Crystals of space group R3: elastic constant C13, bulk modulus and Poisson's ratio

The table below contains 12 crystals of space group R3. For each of them it gives the elastic constant C13, bulk modulus and Poisson's ratio, which were calculated with PBEsol using VASP 6.6.1.

```
crystal     C13 (GPa)  bulk modulus (GPa)  Poisson's ratio
Cd2SiGeO6       100.6                 176             0.34
Ti2AlCuO6       128.7                 210             0.33
SiBPN4          109.4                 213             0.32
Co3IrSi4        173.7                 248             0.31
AlFeBi2O6        59.0                 126             0.31
LuYSc2O6        109.2                 168             0.31
LuYScAlO6       110.7                 171             0.30
Cd2GeSnO6       109.3                 169             0.30
Li2TiWO6         25.6                  94             0.29
ScAl5N6         122.3                 186             0.28
Al2Ga3InN6       96.5                 182             0.27
Li2TaSbO6        97.6                 143             0.21
```

- Of all crystals in the table, Co3IrSi4 has the highest bulk modulus (248 GPa) and Li2TiWO6 the lowest (94 GPa).
- Looking at the elastic constant C13 and the bulk modulus side by side, the two tend to rise together.
- Compare LuYSc2O6 with Al2Ga3InN6. Although LuYSc2O6 has the higher elastic constant C13 (109.2 GPa, against 96.5 GPa for Al2Ga3InN6), its bulk modulus of 168 GPa is lower than the 182 GPa of Al2Ga3InN6.
- Among the crystals, 3 contain silicon. Their mean bulk modulus is 212 GPa, compared with 161 GPa for the others.

These results do not tell whether every crystal listed can actually be made. Some are known only from calculations.